## Table of densities of states near the Fermi level: crystals that contain nickel

We calculated the densities of states near the Fermi level of 11 crystals that contain nickel with RPBE in SIESTA and give the results in the table. All structures used here come from an earlier relaxation with LDA. The mean atomic mass is read off the formula, so it does not depend on the calculations.

```json
[
  {"crystal": "ZnGaNiBi", "structure": "P3m1", "mean atomic mass (u)": 101, "DOS within 0.2 eV of the Fermi level (states/eV per atom)": 0.367},
  {"crystal": "NiPtGe2", "structure": "Pmc2_1", "mean atomic mass (u)": 100, "DOS within 0.2 eV of the Fermi level (states/eV per atom)": 0.280},
  {"crystal": "NiIrGe2", "structure": "Pmc2_1", "mean atomic mass (u)": 99, "DOS within 0.2 eV of the Fermi level (states/eV per atom)": 0.298},
  {"crystal": "NiPdGe2", "structure": "Pmc2_1", "mean atomic mass (u)": 78, "DOS within 0.2 eV of the Fermi level (states/eV per atom)": 0.287},
  {"crystal": "NiIr2Si6", "structure": "Immm", "mean atomic mass (u)": 68, "DOS within 0.2 eV of the Fermi level (states/eV per atom)": 0.249},
  {"crystal": "NiPdSiGe", "structure": "Pmc2_1", "mean atomic mass (u)": 66, "DOS within 0.2 eV of the Fermi level (states/eV per atom)": 0.246},
  {"crystal": "CoNiGe2", "structure": "Pmc2_1", "mean atomic mass (u)": 66, "DOS within 0.2 eV of the Fermi level (states/eV per atom)": 0.327},
  {"crystal": "NiGe", "structure": "Pnma", "mean atomic mass (u)": 66, "DOS within 0.2 eV of the Fermi level (states/eV per atom)": 0.294},
  {"crystal": "ZrHfNi2Si4", "structure": "Pm", "mean atomic mass (u)": 62, "DOS within 0.2 eV of the Fermi level (states/eV per atom)": 0.271},
  {"crystal": "FeCo2Ni", "structure": "P4/mmm", "mean atomic mass (u)": 58, "DOS within 0.2 eV of the Fermi level (states/eV per atom)": 0.856},
  {"crystal": "Ni2SiGe", "structure": "P2_1", "mean atomic mass (u)": 55, "DOS within 0.2 eV of the Fermi level (states/eV per atom)": 0.352}
]
```

Knowing the mean atomic mass of a crystal in this set says little about its density of states near the Fermi level.